# Crystals that contain antimony: formation energy, transverse speed of sound and minimum optical phonon frequency

The table lists the formation energy, transverse speed of sound and minimum optical phonon frequency of 9 crystals that contain antimony, all calculated with MACE-MPA-0 in MACE 0.3.16.

| crystal | formation energy (eV/atom) | transverse speed of sound (km/s) | min. optical phonon at Γ (cm⁻¹) |
|---|---|---|---|
| HoScSb2 (R-3m) | −1.02 | 2.393 | 99.86 |
| SnSbPS6 (R3) | −0.08 | 2.139 | 58.42 |
| Al4Sb2AsP (R3m) | −0.30 | 2.764 | 47.92 |
| AlGaIn2Sb4 (P-42m) | −0.14 | 2.008 | 43.26 |
| ZnSiSb2 (R3m) | 0.08 | 1.694 | 43.09 |
| Al2GaIn3Sb6 (P-4m2) | −0.14 | 2.013 | 34.54 |
| Zn3Sb2O8 (C2/c) | −1.42 | 2.042 | 34.25 |
| Cd2AgAuSb2 (R3m) | −0.06 | 1.066 | 20.61 |
| Al2In5Sb7 (R3m) | −0.12 | 1.898 | 20.16 |

Of the crystals in the table, ZnSiSb2 has the highest formation energy, at 0.08 eV/atom, and Zn3Sb2O8 the lowest, at −1.42 eV/atom. Sorting the table by transverse speed of sound shows the formation energy decreasing for the most part. An exception is SnSbPS6: its transverse speed of sound is higher than that of AlGaIn2Sb4 (2.139 km/s against 2.008 km/s), yet its formation energy is higher (−0.08 eV/atom against −0.14 eV/atom). Al4Sb2AsP and Zn3Sb2O8 likewise depart from the tendency. With 2.764 km/s against 2.042 km/s, Al4Sb2AsP has the higher transverse speed of sound, but its formation energy (−0.30 eV/atom) is higher than that of Zn3Sb2O8 (−1.42 eV/atom). Similar values of transverse speed of sound need not imply similar values of formation energy: Al2GaIn3Sb6 and Zn3Sb2O8 have 2.013 km/s and 2.042 km/s, but −0.14 eV/atom and −1.42 eV/atom.